# Calculated maximum zone-centre phonon frequency without LO shift, minimum optical phonon frequency and volume per atom of crystals that contain tin

For this report, the maximum zone-centre phonon frequency without LO shift, minimum optical phonon frequency and volume per atom of 12 crystals that contain tin were calculated with MACE-MPA-0+D3(BJ) using MACE, and the results are collected in the following table.

| crystal | max. phonon at Γ, no LO shift (cm⁻¹) | min. optical phonon at Γ (cm⁻¹) | volume per atom (Å³) |
|---|---|---|---|
| SiGe2SnO8 (Pmmm) | 851.5 | 112.1 | 9.845 |
| SiGeSn2O8 (I-4) | 838.7 | 99.9 | 10.223 |
| Sr2HfSnO6 (I4/m) | 764.9 | -74.3 | 13.514 |
| Al2SnPbO6 (Imm2) | 746.6 | -86.3 | 10.902 |
| HfSnPb2O6 (Amm2) | 744.2 | -80.1 | 14.139 |
| Y2SnPbO6 (R32) | 616.0 | -172.4 | 15.430 |
| Mg2CdSn5O8 (Pm) | 569.6 | 13.8 | 17.101 |
| Zn2CdSnO4 (Imm2) | 525.6 | -108.2 | 15.124 |
| SnS2 (CdI2 type) | 319.8 | 200.8 | 22.198 |
| Sn3Se4S2 (P3m1) | 305.0 | 18.4 | 24.617 |
| Ca3SnO (Pm-3m) | 287.7 | 119.5 | 22.237 |
| SnPbI6 (R3) | 150.1 | 28.7 | 41.543 |

In most cases, the crystals with a higher maximum zone-centre phonon frequency without LO shift are the ones whose volume per atom is smaller, so the two properties tend to change in opposite directions. An example that breaks the trend is Sr2HfSnO6, whose maximum zone-centre phonon frequency without LO shift of 764.9 cm⁻¹ is higher than the 746.6 cm⁻¹ of Al2SnPbO6, but whose volume per atom of 13.514 Å³ is larger than the 10.902 Å³ of Al2SnPbO6. One thing to keep in mind when reading the table is that negative frequencies are really imaginary ones, so a structure that has them is not stable as it stands.